Maximum gap near the Fermi level and maximum atomic spin moment of selected point defects in crystals that contain aluminium

Below are 6 point defects in crystals that contain aluminium with their maximum gap near the Fermi level and maximum atomic spin moment. The values come from revTPSS calculations in VASP. The geometries used here come from relaxations with PBE.

| crystal | crystal structure | defect | max. gap near the Fermi level (eV) | max. spin moment of an atom (μB) |
|---|---|---|---|---|
| AlFeBi2O6 | R3 | Pb-doped, cell of 30 atoms | 0.3 | 4.0 |
| AlGaIn2N4 | P3m1 | Ga vacancy, cell of 31 atoms | 0.3 | 0.5 |
| Al2InN3 | Cm | Al vacancy (site 2 of 4), cell of 35 atoms | 0.7 | 0.5 |
| Al2GaN3 | P6_3mc | Al vacancy (site 2 of 2), cell of 47 atoms | 1.0 | 0.5 |
| AlGaO3 | R-3 | Pb-doped, cell of 40 atoms | 1.7 | 0.2 |
| Al3InN4 | P-43m | Cd-doped, cell of 32 atoms | 2.0 | 0.1 |

The maximum atomic spin moment tends to fall as the maximum gap near the Fermi level rises.